# Table of calculated density of states near the Fermi level and mean nearest-neighbour distance: crystals of space group Pmm2

This table gives calculated values, not measured ones: the density of states near the Fermi level and mean nearest-neighbour distance of 7 crystals of space group Pmm2, obtained with PBE+D3(BJ) in VASP 6.6.1. We take the mean atomic mass from the formula, not from the calculations.

```
crystal,DOS within 0.2 eV of the Fermi level (states/eV per atom),mean nearest-neighbour distance (Å),mean atomic mass (u)
HgSnTeSe,0.231,2.87,131
GaAuSeS,0.150,2.55,94
GaAgSeO,0.283,2.21,68
Ga4As2PN,0.193,2.14,59
AlB3AsN3,0.106,1.49,22
ZrMoPI,0.555,2.64,86
InB3N4,0.123,1.51,25
```

A larger mean nearest-neighbour distance tends to go with a higher density of states near the Fermi level in this table. Counter to this tendency, the density of states near the Fermi level of HgSnTeSe (0.231 states/eV per atom) is lower than that of GaAgSeO (0.283 states/eV per atom), even though the mean nearest-neighbour distance of HgSnTeSe is larger (2.87 Å vs 2.21 Å). The density of states near the Fermi level ranges from 0.106 states/eV per atom for AlB3AsN3 to 0.555 states/eV per atom for ZrMoPI.